**A table of elastic constant C12, static permittivity, elastic constant C44 and elastic constant C33 for crystals that contain magnesium**

The elastic constant C12, static permittivity, elastic constant C44 and elastic constant C33 in this table came from PBEsol calculations run in VASP 6.6.1, one for each of the 14 crystals that contain magnesium.

| crystal | C12 (GPa) | static relative permittivity | C44 (GPa) | C33 (GPa) |
|---|---|---|---|---|
| MgSO4 (I-4) | -5.98 | 3.45 | 6.0 | 22.17 |
| Mg4Te3Se (P-4m2) | 24.33 | 7.86 | 17.3 | 46.26 |
| MgAl2Se4 (I-42m) | 46.10 | 8.32 | 20.1 | 48.16 |
| LiMg2AlSe4 (I-42m) | 33.62 | 7.34 | 24.1 | 54.20 |
| MgZnTe2 (P-4m2) | 21.82 | 9.64 | 20.4 | 59.29 |
| Mg4AsBr5 (P-62m) | 32.38 | 11.14 | 14.8 | 73.21 |
| Mg3TeSeS (P3m1) | 34.78 | 7.59 | 11.7 | 76.89 |
| Mg3Zn2CdSe6 (P31m) | 44.09 | 8.87 | 14.7 | 87.77 |
| Mg2ZrO4 (I-42d) | 55.79 | 11.42 | 44.9 | 97.36 |
| MgZn3Se4 (P3m1) | 46.28 | 9.46 | 18.4 | 109.95 |
| MgZnS2 (R3m) | 49.49 | 7.96 | 19.1 | 117.31 |
| Mg2ZnCdS4 (R-3m) | 56.98 | 26.48 | 41.4 | 149.06 |
| Mg3ZnO4 (R-3m) | 93.41 | 12.84 | 88.4 | 336.16 |
| MgSiO3 (R-3) | 147.18 | 9.45 | 102.8 | 352.17 |

Crystals whose elastic constant C12 was higher usually had an elastic constant C44 that was higher as well, with some exceptions. Take Mg3Zn2CdSe6 and MgZnTe2. Mg3Zn2CdSe6 had a higher elastic constant C12 (44.09 GPa vs. 21.82 GPa) but a lower elastic constant C44 (14.7 GPa vs. 20.4 GPa), which went against the trend. Among the 4 crystals that contain oxygen, the average elastic constant C44 was 60.5 GPa, against 20.2 GPa among all the others. Looking down the elastic constant C44 column, MgSiO3 came out on top with 102.8 GPa, while MgSO4 was at the other end with 6.0 GPa.